Crystals of space group F-43m: density of states near the Fermi level and density

Using LDA in SIESTA, I worked out the density of states near the Fermi level and density for 7 crystals of space group F-43m, and these calculated values make up the table below.

```
crystal,DOS within 0.2 eV of the Fermi level (states/eV per atom),density (g/cm³)
HfInIrRu,0.12,15.162
LiAlPtSn,0.24,9.129
LiAgPtSn,0.30,11.104
CuAgAuSn,0.22,12.262
TiCu4Ag,0.67,9.065
Li2InPt,0.34,8.833
Mn2CoGe,0.85,9.123
```

Of the crystals in the table, HfInIrRu has the highest density (15.162 g/cm³) and Li2InPt has the lowest density (8.833 g/cm³). Broadly speaking, the density of states near the Fermi level falls as the density rises, though there are some exceptions. Mn2CoGe goes against this. Its density is higher than that of Li2InPt (9.123 g/cm³ against 8.833 g/cm³), yet its density of states near the Fermi level is higher (0.85 states/eV per atom against 0.34 states/eV per atom).